**Crystals that contain gallium: band gaps**

The table holds calculated band gaps of 10 crystals that contain gallium. Method: HSE06@PBE. Program: GPAW 26.7.0. These calculations start from structures relaxed with another method, PBEsol. The mean atomic mass is not a calculated result. It follows from the formula.

```
crystal,structure,mean atomic mass (u),band gap (eV)
Na2Ga2Si3GeO12,P1,26.71,5.79
Al4Ga4Sb7As,R3m,82.13,0.78
Al2GaInN4,I-4,36.82,3.29
Sr2GaSbO6,Fm-3m,46.27,2.80
LaYGa2O6,P4/mmm,46.33,4.83
AlGaInAs2P,Pm,65.39,1.45
SrGa2As2,P2_1/c,75.38,1.54
Ga2TeS2,I4_1md,66.23,2.91
NaGaO2,Pna2_1,31.18,4.64
Ga4In2AsP5,Cm,61.53,1.32
```

Na2Ga2Si3GeO12 has the largest band gap in the table, 5.79 eV. The smallest band gap belongs to Al4Ga4Sb7As, with 0.78 eV. Sorted by band gap, the crystals show a mostly falling mean atomic mass. A crystal with a larger band gap usually has a lower mean atomic mass. LaYGa2O6 and Al2GaInN4 break the trend. The band gap is larger for LaYGa2O6 (4.83 eV) than for Al2GaInN4 (3.29 eV). The mean atomic mass is higher for LaYGa2O6 (46.33 u) than for Al2GaInN4 (36.82 u).